This table contains 8 nitrogen-doped crystals that contain oxygen. Their substitution energy, change in volume per atom and gap between filled and empty levels were not taken from experiment but calculated with r2SCAN in the unnamed code.

```
crystal    crystal structure                     defect  substitution energy (eV)  change in volume (%)  gap between filled and empty levels (eV)
GeSnO4                  P2/c  N-doped, cell of 24 atoms                     4.424                   1.1                                     2.153
BaTiO3                   R3m  N-doped, cell of 35 atoms                     5.186                   0.9                                     1.225
SiGeO4                C222_1  N-doped, cell of 24 atoms                     4.959                   0.8                                     1.863
Ca4P2O                I4/mmm  N-doped, cell of 35 atoms                     5.201                   0.7                                     0.000
Ba2LaTaO6                R-3  N-doped, cell of 30 atoms                     5.377                   0.6                                     1.046
SrTiO3                I4/mcm  N-doped, cell of 40 atoms                     5.568                   0.6                                     0.000
Ba2ZrTiO6              Fm-3m  N-doped, cell of 40 atoms                     5.668                   0.6                                     0.000
Ag2O                   Pn-3m  N-doped, cell of 24 atoms                     3.185                  -1.0                                     0.000
```

Crystals with a larger change in volume per atom tend to have a larger gap between filled and empty levels as well. Against this tendency, the gap between filled and empty levels of N-doped Ca4P2O (0.000 eV) is smaller than that of N-doped Ba2LaTaO6 (1.046 eV), even though the change in volume per atom of N-doped Ca4P2O (0.7 %) is larger than that of N-doped Ba2LaTaO6 (0.6 %). All defects are treated as neutral. Their energies refer to atoms exchanged with the pure elements.